I computed density of states near the Fermi level, density and volume per atom for 15 crystals of space group R3m with r2SCAN, using the unnamed code. The results are in the table.

| crystal | DOS within 0.2 eV of the Fermi level (states/eV per atom) | density (g/cm³) | volume per atom (Å³) |
|---|---|---|---|
| Cu2HN | 0.1 | 6.1 | 9.6 |
| VMoC2 | 0.7 | 5.9 | 12.0 |
| GeSnC3 | 0.0 | 6.0 | 12.6 |
| ZrTiN2 | 0.4 | 5.1 | 13.6 |
| ZrMoSiN | 0.7 | 6.7 | 14.3 |
| ZrTaSiN | 0.2 | 8.9 | 14.7 |
| KLiBi2O6 | 1.1 | 6.3 | 14.9 |
| In2B3As2P3 | 0.2 | 4.8 | 17.5 |
| Au2PCl | 0.3 | 8.5 | 22.4 |
| In2Au2SnSb | 0.3 | 9.6 | 24.8 |
| InAu2Sn2Pb | 0.3 | 10.3 | 25.7 |
| SiGeSn2 | 0.1 | 5.0 | 28.1 |
| Ga3InBBi5 | 0.1 | 7.4 | 31.1 |
| LaY | 1.5 | 5.4 | 35.1 |
| ZrSnTe3 | 0.2 | 5.1 | 38.2 |

There is no obvious link between the density and the density of states near the Fermi level in these data. Averaged over the 3 crystals that contain gold, the density is 9.5 g/cm³. For the others it is 6.1 g/cm³. Of all entries, InAu2Sn2Pb has the highest density (10.3 g/cm³) and In2B3As2P3 the lowest (4.8 g/cm³).